## Point defects in crystals that contain nitrogen: change in volume per atom and distance to the site's neighbours

We look at 9 point defects in crystals that contain nitrogen. The table gives their change in volume per atom and distance to the site's neighbours. The values were calculated in UPET with PET-OMAD-S.

```
crystal     crystal structure                     defect  change in volume (%)  mean distance to neighbours (Å)
GaInAsN                  P3m1                    11.1% S                 -0.18                            2.492
Ti3Mo3C2N4               P3m1                    8.33% O                 -0.04                            2.165
Nb2Cr2CN                 P4mm  O-doped, cell of 24 atoms                  0.03                            2.196
Ta2Nb3N5                P-6m2                    6.67% O                  0.12                            2.242
CrW2MoN4                P-3m1                    6.25% O                  0.42                            2.195
Al2Ga3N5                   Cm                      10% O                  0.61                            1.999
ZrHf3N4                I4/mmm                    12.5% C                  0.94                            2.240
Hf4N3                     R3m                    16.7% B                  2.92                            2.319
Ti3VC2N2                  R3m                      25% S                  6.05                            2.492
```

Of all the crystals, Ti3VC2N2 with 25% S has the largest change in volume per atom. It is 6.05 %. At the other end stands GaInAsN with 11.1% S, with -0.18 %. Is the distance to the site's neighbours related to the change in volume per atom here? The table shows no clear link.